Ionisation energy, band gap and electron affinity of films with (11-20) faces

Below you'll find 9 films with (11-20) faces with their ionisation energy, band gap and electron affinity. These are calculated values. The method was AM05, run in Quantum ESPRESSO. The geometries come from an earlier relaxation with PBEsol. That is not the method behind the values here.

| crystal | crystal structure | film | ionisation energy (eV) | band gap (eV) | electron affinity (eV) |
|---|---|---|---|---|---|
| CaMgTe2(11-20) | P3m1 | 9.5 Å | 5.4 | 2.584 | 2.81 |
| Si3Ge(11-20) | R3m | 3.9 Å, H-capped | 4.9 | 2.090 | 2.85 |
| ZnTe(11-20) | wurtzite | 8.6 Å | 5.3 | 2.118 | 3.16 |
| AlGaPN(11-20) | P3m1 | 6.9 Å | 5.2 | 1.522 | 3.66 |
| In2SbAs(11-20) | P3m1 | 8.9 Å | 4.8 | 0.984 | 3.86 |
| GaInP2(11-20) | R3m | 8.0 Å | 5.2 | 1.294 | 3.94 |
| AlInP2(11-20) | R3m | 8.0 Å | 5.5 | 1.396 | 4.07 |
| ZnSiN2(11-20) | R3m | 9.2 Å | 5.4 | 1.198 | 4.17 |
| GaInN2(11-20) | P3m1 | 10.1 Å | 5.3 | 0.798 | 4.55 |

GaInN2(11-20) comes out with the largest electron affinity, 4.55 eV. At the other end is CaMgTe2(11-20), with 2.81 eV. Crystals with a larger electron affinity mostly have a smaller band gap. It is a tendency, not a strict rule.

Compare AlInP2(11-20) with In2SbAs(11-20). AlInP2(11-20) has the larger electron affinity of the two, 4.07 eV against 3.86 eV. Its band gap is still larger, 1.396 eV against 0.984 eV. 4 crystals in the table contain indium. Their mean electron affinity is 4.11 eV, against 3.33 eV for the others.